### Point defects in crystals that contain germanium: substitution energy and distance to the site's neighbours

None of the values below were measured. The substitution energy and distance to the site's neighbours of these 16 point defects in crystals that contain germanium were calculated with PET-OMat-S+D3(BJ) in UPET.

```
crystal,crystal structure,defect,substitution energy (eV),mean distance to neighbours (Å)
ZrGeTe,P4/nmm,"Br-doped, cell of 24 atoms",-0.1,3.2240
Ge,diamond,"Br-doped, cell of 54 atoms",1.6,2.8057
Mg2Ge,antifluorite,"In-doped, cell of 24 atoms",0.9,2.7982
TiPtGe,half-Heusler,"Co-doped, cell of 24 atoms",0.6,2.4454
MgZnSiGeO6,R3,"Sb-doped, cell of 40 atoms",6.7,2.2961
Zn4GeSnO8,F-43m,"Cd-doped, cell of 28 atoms",1.0,2.2624
ZnGeO3,R-3,"Ag-doped, cell of 40 atoms",3.7,2.1624
Zr2SiGeO8,I-4,"Ta-doped, cell of 48 atoms",2.1,2.1328
Ge2SnO6,C2/c,"Sb-doped, cell of 36 atoms",1.6,2.0678
Ge2SiN4,P1,"In-doped, cell of 28 atoms",2.6,2.0585
GeO2,P4_12_12,"In-doped, cell of 24 atoms",3.2,2.0510
Mg2HfGeO6,R3,"Ga-doped, cell of 40 atoms",6.1,2.0323
Ge3N4,Fd-3m,"Al-doped, cell of 28 atoms",-1.3,1.9103
SiGeSnN4,Pm,"Ga-doped, cell of 28 atoms",-0.8,1.8913
GeSiC2,P-6m2,"Ga-doped, cell of 36 atoms",0.8,1.8571
SiGe3O8,C2,"Al-doped, cell of 24 atoms",-1.0,1.7564
```

Br-doped ZrGeTe tops the list for distance to the site's neighbours with 3.2240 Å, while Al-doped SiGe3O8 comes last with 1.7564 Å. Knowing the distance to the site's neighbours of a crystal here says little about its substitution energy. On average, the distance to the site's neighbours comes to 1.9987 Å for the 6 crystals that contain silicon, and to 2.3760 Å for the rest.

Only neutral defects are considered, and the energies count atoms as exchanged with the pure elements.